For 13 crystals that contain aluminium, the shear modulus and maximum zone-centre phonon frequency without LO shift given below were calculated with MACE-MPA-0 using MACE 0.3.16.

| crystal | shear modulus (GPa) | max. phonon at Γ, no LO shift (cm⁻¹) |
|---|---|---|
| Ta2Al3C4 (P6_3/mmc) | 125 | 836.6 |
| Li2AlGaO4 (C2/m) | 92 | 616.7 |
| TiAl2Co (P4/mmm) | 83 | 330.9 |
| TiAlN2 (P-4m2) | 76 | 598.4 |
| La2AlRuO6 (R-3) | 54 | 614.1 |
| TaAl4W (Imma) | 53 | 346.2 |
| Al8AsP7 (Pmm2) | 44 | 460.0 |
| AlCoNiCu (F-43m) | 40 | 297.7 |
| Al6CoNiRu (P3m1) | 39 | 295.3 |
| Al2CuRh2 (P3m1) | 36 | 330.1 |
| AlGaIn2Sb4 (P-4m2) | 21 | 282.3 |
| Al2Ga2Pd7 (P-6m2) | 17 | 302.8 |
| Al4Sn (I4/mmm) | 12 | 249.4 |

Of all entries, Ta2Al3C4 has the highest maximum zone-centre phonon frequency without LO shift (836.6 cm⁻¹) and Al4Sn has the lowest (249.4 cm⁻¹). The maximum zone-centre phonon frequency without LO shift and the shear modulus tend to rise together: a higher maximum zone-centre phonon frequency without LO shift usually means a higher shear modulus.

The tendency does not hold for La2AlRuO6 and TiAl2Co. Although La2AlRuO6 has the higher maximum zone-centre phonon frequency without LO shift, 614.1 cm⁻¹ compared with 330.9 cm⁻¹, its shear modulus of 54 GPa is lower than the 83 GPa of TiAl2Co. The maximum zone-centre phonon frequency without LO shift is 330.9 cm⁻¹ for TiAl2Co and 330.1 cm⁻¹ for Al2CuRh2, nearly the same. The shear modulus, however, is 83 GPa for TiAl2Co and 36 GPa for Al2CuRh2.